Table of net spin moments per atom for crystals that contain copper

Listed here are net spin moments per atom for 9 crystals that contain copper. The values were obtained from calculations with vdW-DF-cx in SIESTA. All structures had previously been relaxed using PBE. No calculation is involved in the mean atomic mass, which is fixed by the formula.

| crystal | structure | mean atomic mass (u) | net moment per atom (μB) |
|---|---|---|---|
| Nb2CoCu | P4/mmm | 77 | 0.00 |
| CoNiCuSn | P2_1/m | 75 | 0.31 |
| FeCuRe2 | Pmm2 | 123 | 0.36 |
| Co2Cu2Ag | R3m | 71 | 0.65 |
| Cr4GaCuS8 | F-43m | 43 | 0.85 |
| Cr4InCuS8 | F-43m | 46 | 0.85 |
| Cr4AlCuS8 | F-43m | 40 | 0.85 |
| Co3Cu2 | Immm | 61 | 0.95 |
| Cr4FeCuS8 | F-43m | 42 | 1.06 |

- In general, the net spin moment per atom is smaller where the mean atomic mass is higher.
- One exception is given by Co3Cu2 and Cr4GaCuS8, with values of mean atomic mass of 61 u and 43 u and values of net spin moment per atom of 0.95 μB and 0.85 μB. Here the crystal with the higher mean atomic mass, Co3Cu2, has the larger net spin moment per atom.
- The net spin moment per atom is largest for Cr4FeCuS8 and smallest for Nb2CoCu, with values of 1.06 μB and 0.00 μB respectively.
- The mean net spin moment per atom is 0.90 μB for the 4 crystals that contain sulfur and 0.45 μB for all others.